### Worked example with point defects in crystals that contain sulfur and their density of states near the Fermi level and distance to the site's neighbours

In this example we computed the density of states near the Fermi level and distance to the site's neighbours of 13 point defects in crystals that contain sulfur. Every calculation used PBE+D3(BJ) and was run in VASP 6.6.1.

| crystal | crystal structure | defect | DOS within 0.4 eV of the Fermi level (states/eV per atom) | mean distance to neighbours (Å) |
|---|---|---|---|---|
| TaWSe2S2 | P3m1 | 12.5% Sb | 0.3 | 2.95 |
| PtSeS | P-3m1 | V-doped, cell of 24 atoms | 0.3 | 2.46 |
| TaNbSe3S | P3m1 | Bi-doped, cell of 36 atoms | 0.6 | 3.04 |
| NbMoSe2S2 | P-6m2 | In-doped, cell of 24 atoms | 0.3 | 2.60 |
| VMoS4 | P-6m2 | In-doped, cell of 24 atoms | 0.4 | 2.55 |
| Zr2Pt3Se8S2 | P-3m1 | Cl-doped, cell of 45 atoms | 0.2 | 2.72 |
| NbSbS4 | P-6m2 | Hf-doped, cell of 24 atoms | 0.6 | 2.55 |
| NbWSe2S2 | P-6m2 | Ta-doped, cell of 24 atoms | 0.4 | 2.56 |
| ZrHfTeS3 | P3m1 | 8.33% As | 0.2 | 2.68 |
| TaMoS4 | P-6m2 | Nb-doped, cell of 24 atoms | 0.3 | 2.45 |
| NbSnS4 | P-3m1 | 6.25% Sb | 0.3 | 2.85 |
| Pt2TeS3 | P3m1 | N-doped, cell of 24 atoms | 0.3 | 2.21 |
| WSnSe2S2 | P3m1 | V-doped, cell of 24 atoms | 0.3 | 2.48 |

In this set of crystals, the distance to the site's neighbours told us little about the density of states near the Fermi level. We saw no clear pattern between them. The mean distance to the site's neighbours was 2.81 Å for the 3 crystals that contain tantalum and 2.57 Å for all the others.